Volume per atom and density of crystals that contain titanium

Here we look at 9 crystals that contain titanium. The table shows their volume per atom and density. We calculated these values with PET-OMat-S, using UPET. The column with the mean atomic mass needs no calculation. You can get it from the formula alone.

| crystal | volume per atom (Å³) | density (g/cm³) | mean atomic mass (u) |
|---|---|---|---|
| Zr2TiN3 (I4/mmm) | 11.44 | 6.588 | 45 |
| SrTi2SnO6 (P4/mmm) | 12.29 | 5.378 | 40 |
| Ti3Co2Mo (Fmm2) | 14.34 | 6.896 | 60 |
| Ti2Nb2CN3 (Cmmm) | 10.55 | 6.601 | 42 |
| TiSnPb2O6 (R3m) | 13.53 | 8.309 | 68 |
| TiRePb2O6 (Fm-3m) | 12.84 | 9.628 | 74 |
| TiNbN2 (P4/mmm) | 10.41 | 6.732 | 42 |
| KTi2BiO6 (P4/mmm) | 12.15 | 6.010 | 44 |
| SrTiNi2Sb2 (R3m) | 21.59 | 6.364 | 83 |

A pattern appears when we sort by mean atomic mass. As the mean atomic mass becomes higher, the volume per atom mostly becomes larger. Some crystals may break the pattern. The trend has exceptions, and Zr2TiN3 and SrTi2SnO6 are one example. Zr2TiN3 has a higher mean atomic mass than SrTi2SnO6 (45 u versus 40 u). Still, the volume per atom of Zr2TiN3 is smaller (11.44 Å³ versus 12.29 Å³). Here is one more case that does not follow the tendency. It concerns TiRePb2O6 and Ti3Co2Mo. TiRePb2O6 has a higher mean atomic mass than Ti3Co2Mo (74 u and 60 u). But TiRePb2O6 has a smaller volume per atom (12.84 Å³ and 14.34 Å³). The volume per atom is largest for SrTiNi2Sb2. Its value is 21.59 Å³. The volume per atom is smallest for TiNbN2. Its value is 10.41 Å³. The table contains 3 crystals that contain nitrogen. For these, the mean volume per atom comes to 10.80 Å³. For all others it comes to 14.46 Å³.